The table below lists the band gap and mean nearest-neighbour distance of 11 crystals of three elements, calculated with r2SCAN+D4+SOC in the unnamed code.

| crystal | structure | band gap (eV) | mean nearest-neighbour distance (Å) |
|---|---|---|---|
| H9C14I | Pnma | 2.75 | 1.18 |
| CdH6C2 | P2_1/c | 4.13 | 1.21 |
| AlHO2 | Pmn2_1 | 6.96 | 1.36 |
| LuHO2 | Pmn2_1 | 4.80 | 1.46 |
| Zn2PCl | P3m1 | 0.00 | 2.33 |
| Zn2PBr | P3m1 | 0.24 | 2.35 |
| Zn2AsBr | R3m | 0.00 | 2.42 |
| Zn2BiBr | R3m | 0.00 | 2.66 |
| SbAsTe3 | C2/m | 0.00 | 2.90 |
| Sb2TeSe2 | R3m | 0.24 | 2.91 |
| BiAsTe3 | C2/m | 0.00 | 2.91 |

On the whole, the mean nearest-neighbour distance is smaller where the band gap is larger. Compare Sb2TeSe2 with Zn2PCl: Sb2TeSe2 has the larger band gap (0.24 eV against 0.00 eV) but the larger mean nearest-neighbour distance (2.91 Å against 2.33 Å).